Using GPAW with LDA, we computed the bulk modulus and formation energy of 18 crystals that contain boron, and the table reports the results.

\begin{tabular}{lrrr}
\hline
crystal & structure & bulk modulus (GPa) & formation energy (eV/atom) \\
\hline
BN & zinc blende & 405.55 & -1.572 \\
LuBSe3 & R-3c & 65.96 & -0.798 \\
Ti2AlB6 & R-3m & 255.88 & -0.756 \\
TaB2 & P6/mmm & 333.00 & -0.722 \\
YB2 & P6/mmm & 182.33 & -0.645 \\
MgTiB4 & P6/mmm & 200.87 & -0.616 \\
LaB6 & Pm-3m & 190.20 & -0.569 \\
CeB6 & Pm-3m & 187.79 & -0.497 \\
BP & zinc blende & 176.43 & -0.451 \\
AlGa2BP4 & P-42m & 105.98 & -0.314 \\
InBPN & P3m1 & 145.55 & -0.293 \\
GaCu2BSe4 & I-4 & 92.05 & -0.289 \\
AlB3P4 & P-43m & 142.00 & -0.228 \\
InB3P4 & I-42m & 135.26 & -0.110 \\
AlGaBAs3 & P3m1 & 87.85 & -0.070 \\
BPSe4 & I-4 & 34.73 & -0.061 \\
InBP2 & P-4m2 & 106.82 & 0.028 \\
GaB2SbAs2 & I-4m2 & 105.21 & 0.144 \\
\hline
\end{tabular}

The formation energy ranges from −1.572 eV/atom for BN to 0.144 eV/atom for GaB2SbAs2. As a rule, though not without exceptions, the crystals with the higher bulk moduli show the lower formation energies.

InBPN runs against this trend. Its bulk modulus is higher than that of LuBSe3 (145.55 GPa against 65.96 GPa), yet its formation energy is higher (−0.293 eV/atom against −0.798 eV/atom). A mean formation energy of −0.132 eV/atom is found for the 4 crystals that contain gallium, compared with −0.521 eV/atom for the rest.